The table below covers 19 crystals that contain silicon. Its columns give the density and volume per atom. None of these values was measured. They come from PBEsol calculations in VASP. The mean atomic mass is listed for comparison. It is worked out from the formula alone.

```
crystal     structure  density (g/cm³)  mean atomic mass (u)  volume per atom (Å³)
Co2Si           P-3m1              7.8                 48.65                  10.3
CaSiH6          Fm-3m              1.2                  9.28                  13.2
HfIn4SiO6          C2              7.1                 63.49                  14.9
LuSi2          P6/mmm              7.3                 77.05                  17.6
SiO2           rutile              4.2                 20.03                   7.9
TaSi3      Cu3Au type              7.7                 66.30                  14.3
Co2Si            Pnma              7.9                 48.65                  10.3
RuSi        CsCl type              8.7                 64.58                  12.3
ZrSi3O8          Pmm2              4.4                 25.29                   9.6
Ti5Si3       P6_3/mcm              4.5                 40.45                  15.0
Mn3Si           Fm-3m              7.4                 48.22                  10.8
Si5Ge11            Cm              4.5                 58.71                  21.8
Si2N2O         Cmc2_1              2.8                 20.04                  12.0
CaAuSi          P-6m2              7.1                 88.38                  20.6
NiSi             I4mm              6.3                 43.39                  11.5
FeSi            P2_13              6.5                 41.97                  10.7
Si7C               Cm              2.5                 26.08                  17.2
TiSi            P-3m1              4.3                 37.98                  14.7
TiSi2           P-6m2              4.0                 34.68                  14.5
```

In most cases a higher mean atomic mass goes with a higher density. Take CaAuSi and Co2Si (Pnma). The mean atomic mass of CaAuSi is higher, 88.38 u against 48.65 u. But its density is lower, 7.1 g/cm³ against 7.9 g/cm³. Heavier atoms do not always mean a denser crystal. In CaAuSi, the volume per atom is 20.6 Å³, compared with 10.3 Å³ in Co2Si (Pnma). That larger volume is why CaAuSi ends up less dense than Co2Si (Pnma), despite its heavier atoms. RuSi has the highest density in the table, at 8.7 g/cm³. CaSiH6 has the lowest density, at 1.2 g/cm³.